## Table of defect formation energy and maximum shift of a host atom for point defects in crystals that contain sodium

Here are 15 point defects in crystals that contain sodium with their defect formation energy and maximum shift of a host atom, calculated with PET-OMat-S using UPET 0.3.1.

| crystal | crystal structure | defect | defect formation energy (eV) | max. shift of a host atom (Å) |
|---|---|---|---|---|
| Na2AgBi3S6 | C2/m | Ag-on-Na antisite, cell of 24 atoms | 2.1 | 0.25 |
| NaZnAs | P4/nmm | As vacancy, cell of 23 atoms | 2.0 | 0.16 |
| NaO | P-62m | Na vacancy (site 1 of 2), cell of 35 atoms | 2.3 | 0.23 |
| NaLiHg | P-6m2 | Li-on-Hg antisite, cell of 36 atoms | 0.6 | 0.57 |
| NaCrS2 | R-3m | Na vacancy, cell of 27 atoms | 1.9 | 0.09 |
| NaGa4 | I4/mmm | B interstitial, cell of 26 atoms | 2.3 | 0.54 |
| NaH | I4/mmm | Na vacancy, +0.5% biaxial strain in the (001) plane, cell of 31 atoms | 1.3 | 0.17 |
| Na4Br3Cl | P4/mmm | Xe interstitial, +1% biaxial strain in the (001) plane, cell of 33 atoms | 3.1 | 2.27 |
| Na2SO4 | Fddd | Na vacancy, cell of 41 atoms | 3.9 | 0.39 |
| NaAg2 | cubic Laves | Ag vacancy, cell of 23 atoms | 0.7 | 0.02 |
| BaNaBi | P-62m | Na interstitial, cell of 28 atoms | 1.0 | 0.50 |
| RbNaH2O2 | Pm | Na-on-Rb antisite, cell of 48 atoms | 0.0 | 1.18 |
| Na2Zn2SbAs | P4mm | Sb-on-As antisite, cell of 24 atoms | 0.3 | 0.19 |
| NaTi2BiO6 | R3 | Na vacancy, cell of 39 atoms | 3.6 | 0.08 |
| Na2Li4HgPb | P4/mmm | Na-on-Pb antisite, cell of 32 atoms | 1.4 | 0.21 |

The maximum shift of a host atom and the defect formation energy don't seem to be related in any clear way here. Of all the crystals here, the Xe interstitial in Na4Br3Cl has the largest maximum shift of a host atom (2.27 Å) and the Ag vacancy in NaAg2 the smallest (0.02 Å). All defects here are neutral. Their energies refer to atoms exchanged with the pure elements.